We look at 20 crystals that contain tin. The table gives their minimum direct gap, elastic constant C11 and formation energy. The values were calculated in VASP with PBEsol. The mean atomic mass does not come from the calculations. It is found from the formula alone.

| crystal | structure | minimum direct gap (eV) | C11 (GPa) | mean atomic mass (u) | formation energy (eV/atom) |
|---|---|---|---|---|---|
| ZrSnS4 | I-4 | 1.5 | 15.50 | 56.4 | −0.73 |
| Cs2SnBr6 | Fm-3m | 1.3 | 16.88 | 96.0 | −1.41 |
| SnS2 | I-42d | 1.8 | 22.69 | 60.9 | −0.32 |
| SiSnS4 | I-4 | 2.2 | 36.08 | 45.8 | −0.51 |
| BaSnTe2 | R-3m | 1.2 | 61.15 | 127.8 | −0.96 |
| SiSn6O8 | F-43m | 1.6 | 61.70 | 57.9 | −1.64 |
| MgCdSnS3 | P3m1 | 1.1 | 116.30 | 58.6 | −0.79 |
| Be2SiSnP4 | I-4 | 1.1 | 144.84 | 36.1 | −0.29 |
| Si4GeSn | I-4m2 | 0.2 | 152.49 | 50.6 | 0.08 |
| Si9Sn | I-4m2 | 0.2 | 168.80 | 37.1 | 0.06 |
| KLaSn2O6 | P4/mmm | 2.0 | 293.56 | 51.1 | −2.24 |
| BaTi2SnO6 | Fm-3m | 1.6 | 314.87 | 44.8 | −2.76 |
| Hf2SiSnO8 | I-4m2 | 3.5 | 329.02 | 52.6 | −2.86 |
| Hf4Zn3SnO12 | Im-3 | 3.7 | 365.95 | 61.0 | −2.67 |
| Si2SnC3 | P6_3mc | 2.4 | 376.09 | 35.2 | 0.22 |
| Si4SnC5 | I-4 | 2.1 | 382.34 | 29.1 | −0.04 |
| MgSnN2 | R-3m | 2.1 | 387.89 | 42.8 | −0.44 |
| HfSi2SnO8 | I-4m2 | 2.9 | 398.90 | 40.1 | −2.76 |
| SnSiO4 | I4_1md | 2.4 | 411.40 | 35.1 | −2.17 |
| Si5SnC6 | P31m | 2.3 | 447.94 | 27.6 | −0.07 |

The elastic constant C11 ranges from 15.50 GPa for ZrSnS4 to 447.94 GPa for Si5SnC6. There is a trend. A higher elastic constant C11 tends to go with a lower mean atomic mass. The trend has exceptions. One is Hf4Zn3SnO12. Its elastic constant C11 is 365.95 GPa, above the 36.08 GPa of SiSnS4. But its mean atomic mass, 61.0 u, is higher than the 45.8 u of SiSnS4. Another exception is Hf2SiSnO8 compared with Be2SiSnP4. Its elastic constant C11 is higher: 329.02 GPa, while Be2SiSnP4 has 144.84 GPa. Still, its mean atomic mass of 52.6 u is higher than the 36.1 u of Be2SiSnP4. Split the table in two. The 4 crystals that contain sulfur have a mean elastic constant C11 of 47.64 GPa. The rest have 269.61 GPa. Keep in mind that calculations of this kind cannot tell us whether every crystal here can be made. Some are known only on paper.